## Density and volume per atom across a set of crystals of space group Imm2

For this report, 17 crystals of space group Imm2 were studied. Their density and volume per atom, as calculated with PBE+D3(BJ) in VASP 6.6.1, are shown in the table. The column with the mean atomic mass follows from the formula alone and is not a calculated result.

\begin{tabular}{lrrr}
\hline
crystal & density (g/cm³) & mean atomic mass (u) & volume per atom (Å³) \\
\hline
TiSeS & 4.5 & 53 & 19.721 \\
B4PN3 & 2.3 & 15 & 10.392 \\
NbW3Se8 & 8.8 & 106 & 20.108 \\
AlB7P8 & 2.2 & 22 & 16.326 \\
GaIn2As3 & 5.5 & 87 & 26.576 \\
B4AsPN2 & 2.9 & 22 & 12.661 \\
NbSbI4Cl4 & 4.5 & 86 & 31.822 \\
Ag2Bi2SO3 & 8.2 & 89 & 18.113 \\
Ta3WSe8 & 8.9 & 113 & 21.014 \\
AlIn2SbAs2 & 5.1 & 88 & 28.579 \\
W3MoSe8 & 8.9 & 107 & 19.837 \\
B4AsN3 & 3.1 & 20 & 10.870 \\
ReMo3S8 & 5.9 & 61 & 17.155 \\
Mo3SnS8 & 5.0 & 55 & 18.532 \\
ReWMo2S8 & 6.6 & 68 & 17.173 \\
B4SbN3 & 3.2 & 26 & 13.410 \\
GeSb2O5 & 5.2 & 50 & 15.928 \\
\hline
\end{tabular}

Of the crystals in the table, NbSbI4Cl4 has the largest volume per atom, at 31.822 Å³, and B4PN3 has the smallest volume per atom, at 10.392 Å³. On the whole, the mean atomic mass tends to be higher where the volume per atom is larger. NbSbI4Cl4 and W3MoSe8 go against this tendency. NbSbI4Cl4 has the larger volume per atom of the two (31.822 Å³ against 19.837 Å³), but its mean atomic mass (86 u) is lower than that of W3MoSe8 (107 u). For the crystals that contain nitrogen, 4 in total, the mean volume per atom is 11.833 Å³. For the rest it is 20.837 Å³. These results do not show whether each crystal can be produced in practice, and some of the structures exist only on paper.